**Crystals of space group Pm that contain silicon and their lattice parameter b and mean nearest-neighbour distance**

We ran PBE calculations in GPAW 26.7.0 for 13 crystals of space group Pm that contain silicon. The table shows the resulting lattice parameter b and mean nearest-neighbour distance.

```
crystal	b (Å)	mean nearest-neighbour distance (Å)
HfSi3GeSnN8	3.12	1.8073
Si4GeSn2C5	3.33	1.9783
Ni3PdSi2Ge2	3.45	2.3491
Ni2PdPtSi4	3.47	2.3640
TiCoPt2Si4	3.49	2.4080
Ni3PtSiGe3	3.52	2.3797
Pt2SiGe	3.52	2.4955
NiPdPt4Si3	3.55	2.4173
HfPt3Si4	3.65	2.4928
Zr2TiPdSi4	3.73	2.5252
ZrNbRu2Si2	3.74	2.5492
TaNiIr2Si4	3.76	2.3666
Zr2NiPtSi4	3.98	2.5282
```

Compare the lattice parameter b and mean nearest-neighbour distance columns. Mostly, where the lattice parameter b is larger, the mean nearest-neighbour distance is larger too. The trend is not strict. For TaNiIr2Si4 the lattice parameter b is 3.76 Å, for Pt2SiGe it is 3.52 Å. So TaNiIr2Si4 has the larger lattice parameter b. But the mean nearest-neighbour distance of TaNiIr2Si4 (2.3666 Å) is smaller than that of Pt2SiGe (2.4955 Å). Of all crystals in the table, Zr2NiPtSi4 has the largest lattice parameter b (3.98 Å). HfSi3GeSnN8 has the smallest lattice parameter b (3.12 Å).